This table contains 15 crystals that contain gallium. Their mean nearest-neighbour distance, density and formation energy were computed with PET-MAD-S 1.6+D3(BJ) in UPET. The column of mean atomic mass is taken from the formulae and does not depend on the calculations.

\begin{tabular}{lrrrrr}
\hline
crystal & structure & mean nearest-neighbour distance (Å) & density (g/cm³) & formation energy (eV/atom) & mean atomic mass (u) \\
\hline
Ga2HgS4 & Ama2 & 2.305 & 4.938 & -0.7072 & 66.9 \\
GaIn5P6 & P-4m2 & 2.501 & 4.705 & -0.3730 & 69.1 \\
AlGa3In2As3P3 & P1 & 2.412 & 4.736 & -0.4536 & 65.3 \\
AlGa2As3 & P3m1 & 2.441 & 4.814 & -0.4944 & 65.2 \\
Ga2In2TeSe3 & P3m1 & 2.600 & 5.371 & -0.5941 & 91.7 \\
GaInAsN & P3m1 & 2.190 & 6.083 & -0.1678 & 68.4 \\
Al2Ga3InN6 & P1 & 1.917 & 5.532 & -0.9260 & 38.5 \\
CaGa2P2 & P6\_3/mmc & 2.510 & 3.899 & -0.8269 & 48.3 \\
LiGa2AgTe4 & I-4 & 2.652 & 5.371 & -0.5412 & 95.6 \\
Al5GaAs6 & Pm & 2.445 & 4.013 & -0.5721 & 54.5 \\
Al2Ga2InAs5 & Cm & 2.457 & 4.824 & -0.4815 & 68.3 \\
Ga2In2TeSeS2 & P31m & 2.531 & 4.964 & -0.6055 & 80.0 \\
Al4GaSb5 & Imm2 & 2.658 & 4.509 & -0.2192 & 78.6 \\
GaB5PN5 & Cm & 1.517 & 2.586 & -0.9991 & 18.7 \\
GaAs & wurtzite & 2.442 & 5.346 & -0.4311 & 72.3 \\
\hline
\end{tabular}

Values of mean nearest-neighbour distance extend from 1.517 Å, calculated for GaB5PN5, up to 2.658 Å, calculated for Al4GaSb5. A higher mean atomic mass is in general accompanied by a larger mean nearest-neighbour distance. The tendency is not followed by GaInAsN and CaGa2P2. Although the mean atomic mass of GaInAsN is higher (68.4 u against 48.3 u), its mean nearest-neighbour distance is smaller than that of CaGa2P2 (2.190 Å against 2.510 Å).